We calculated the maximum zone-centre phonon frequency without LO shift, elastic constant C44 and shear modulus of 16 crystals that contain lanthanum with PBE, using CP2K, and the results are collected in the table.

| crystal | max. phonon at Γ, no LO shift (cm⁻¹) | C44 (GPa) | shear modulus (GPa) |
|---|---|---|---|
| La2Si2O7 (Fd-3m) | 660.35 | 101.8 | 94.1 |
| LaRu4As12 (Im-3) | 258.19 | 67.1 | 72.8 |
| LaMoGe3 (P6_3/mmc) | 266.50 | 65.7 | 64.6 |
| LaLuO3 (P6_3/mmc) | 578.03 | 64.7 | 59.2 |
| LaScB2O6 (R-3) | 1199.22 | 43.4 | 49.2 |
| La2O3 (P-3m1) | 433.24 | 57.2 | 37.1 |
| LaPtBi (half-Heusler) | 128.91 | 29.1 | 34.0 |
| LaScO3 (P-6m2) | 633.16 | 14.5 | 32.2 |
| LaSb (rock salt) | 123.08 | 19.1 | 30.3 |
| LaAgBiSb (P4/nmm) | 138.37 | 31.1 | 30.2 |
| LaBi (rock salt) | 105.60 | 17.0 | 27.3 |
| LaIn2Sn (P4/mmm) | 143.44 | 26.8 | 24.3 |
| LaPt2Sn (P4/mmm) | 139.56 | 20.0 | 23.8 |
| LaPd2Sn (P4/mmm) | 139.24 | 12.7 | 19.4 |
| KLaTeS (R3m) | 199.71 | 16.8 | 18.3 |
| LaNi2PbS6 (Fm-3m) | 368.89 | 10.9 | 13.1 |

On the whole, crystals with a higher shear modulus also have a higher elastic constant C44, though the pattern is not without exceptions. The tendency does not always hold. For LaScO3 the shear modulus is 32.2 GPa, for LaIn2Sn it is 24.3 GPa. The elastic constant C44 of LaScO3 is 14.5 GPa, which is lower than the 26.8 GPa of LaIn2Sn. Averaged over the 5 crystals that contain oxygen, the shear modulus comes to 54.4 GPa. For the remaining crystals the mean is 32.6 GPa. The highest shear modulus in the table belongs to La2Si2O7, at 94.1 GPa, and the lowest to LaNi2PbS6, at 13.1 GPa.